All values below are calculated results, not measurements: electron affinity and band gap of 14 films with (010) faces, obtained with r2SCAN using VASP 6.6.1.

```
crystal          crystal structure    film  electron affinity (eV)  band gap (eV)
NaCdSb(010)                   Pnma   4.7 Å                    3.05           0.89
Ta2O5(010)                    Cmmm   6.6 Å                    3.50           2.38
Al2GaInSb4(010)                 Cm  11.0 Å                    4.08           0.83
Sc4AlGaN6(010)                C2/m  13.8 Å                    2.45           0.97
Ca2PbO4(010)                  Pbam   9.7 Å                    3.26           2.06
CdPbAsP(010)                    Cc  12.9 Å                    4.71           0.40
LaCO(010)                     C2/m   4.0 Å                    1.17           3.98
Ga2InSb3(010)                 Imm2   6.7 Å                    4.62           0.17
In4AsP3(010)                    Cm   4.2 Å                    3.49           2.24
PbCl2(010)                    Pnma   4.5 Å                    3.76           3.75
ZrHfO4(010)                   Pmmn   5.4 Å                    1.94           3.00
CrIn2TeO8(010)                Cmmm   6.9 Å                    6.69           0.31
MgSiN2(010)                 Pna2_1   6.5 Å                    2.39           3.19
ZnInAgTe3(010)                  Cm   6.7 Å                    4.04           1.26
```

The largest band gap in the table belongs to LaCO(010) (3.98 eV), the smallest to Ga2InSb3(010) (0.17 eV). There is an inverse tendency between band gap and electron affinity. Where the band gap is larger, the electron affinity is mostly smaller. The tendency breaks for PbCl2(010) and Sc4AlGaN6(010). Although the band gap of PbCl2(010) (3.75 eV) is larger than that of Sc4AlGaN6(010) (0.97 eV), the electron affinity of PbCl2(010) (3.76 eV) is larger than that of Sc4AlGaN6(010) (2.45 eV). 3 of the crystals contain antimony. Their mean band gap is 0.63 eV, compared with 2.14 eV for the rest.